The following table contains the electron affinity and mean nearest-neighbour distance of 9 films with (100) faces. These values were obtained by calculation with PBE, run in GPAW 26.7.0.

```json
[
  {"crystal": "Pb2SeS(100)", "crystal structure": "Pmmn", "film": "4.3 Å", "electron affinity (eV)": 3.17, "mean nearest-neighbour distance (Å)": 2.750},
  {"crystal": "Ga3In2As5(100)", "crystal structure": "Imm2", "film": "4.2 Å", "electron affinity (eV)": 3.67, "mean nearest-neighbour distance (Å)": 2.485},
  {"crystal": "KLaTi2O6(100)", "crystal structure": "I-42m", "film": "8.3 Å", "electron affinity (eV)": 3.67, "mean nearest-neighbour distance (Å)": 2.015},
  {"crystal": "Si2GeSnC2(100)", "crystal structure": "I-4m2", "film": "3.5 Å", "electron affinity (eV)": 3.71, "mean nearest-neighbour distance (Å)": 1.975},
  {"crystal": "TiSiO4(100)", "crystal structure": "Cmmm", "film": "12.6 Å", "electron affinity (eV)": 6.21, "mean nearest-neighbour distance (Å)": 1.794},
  {"crystal": "KClO3(100)", "crystal structure": "Pnma", "film": "6.9 Å", "electron affinity (eV)": 1.00, "mean nearest-neighbour distance (Å)": 1.787},
  {"crystal": "ZnCd4Te5(100)", "crystal structure": "Imm2", "film": "6.9 Å", "electron affinity (eV)": 3.79, "mean nearest-neighbour distance (Å)": 2.744},
  {"crystal": "SrI2(100)", "crystal structure": "Pnma", "film": "18.9 Å", "electron affinity (eV)": 2.42, "mean nearest-neighbour distance (Å)": 3.345},
  {"crystal": "AlGa2As3(100)", "crystal structure": "Imm2", "film": "4.1 Å", "electron affinity (eV)": 3.64, "mean nearest-neighbour distance (Å)": 2.430}
]
```

The mean nearest-neighbour distance ranged from 1.787 Å for KClO3(100) to 3.345 Å for SrI2(100). Across these crystals, the electron affinity varied without any evident pattern with respect to the mean nearest-neighbour distance. The crystals TiSiO4(100) and KClO3(100) had nearly the same mean nearest-neighbour distance (1.794 Å and 1.787 Å) but clearly different values of electron affinity (6.21 eV and 1.00 eV).